# Computed formation energies for crystals of space group Imm2

The table lists the formation energies of 10 crystals of space group Imm2, calculated with PBE in Quantum ESPRESSO 7.5. The column of mean atomic mass is derived from the formula rather than calculated.

| crystal | mean atomic mass (u) | formation energy (eV/atom) |
|---|---|---|
| CaZrSi2Pb2 | 100 | -0.06 |
| AlGa4Sb5 | 91 | -0.16 |
| Ga2Sb3As2P3 | 75 | -0.02 |
| SrAl2In2 | 74 | -0.22 |
| Ga3In2As3N2 | 69 | -0.05 |
| Al6GaAs6P | 51 | -0.48 |
| HfTiSn2O8 | 49 | -2.36 |
| BaSrTi2O6 | 42 | -3.11 |
| MgCu2O3 | 33 | -1.10 |
| Al2B3PN4 | 17 | -0.74 |

The formation energy of Ga2Sb3As2P3, -0.02 eV/atom, is the highest in the table, and that of BaSrTi2O6, -3.11 eV/atom, is the lowest. On the whole, the formation energy rises with the mean atomic mass, though not in every case. An exception is CaZrSi2Pb2: its mean atomic mass is higher than that of Ga2Sb3As2P3 (100 u against 75 u), yet its formation energy is lower (-0.06 eV/atom against -0.02 eV/atom). A further exception is AlGa4Sb5. Its mean atomic mass of 91 u is higher than that of Ga3In2As3N2 (69 u), yet its formation energy of -0.16 eV/atom is lower than the -0.05 eV/atom of Ga3In2As3N2. The mean formation energy is -2.19 eV/atom for the 3 crystals that contain oxygen and -0.25 eV/atom for all others.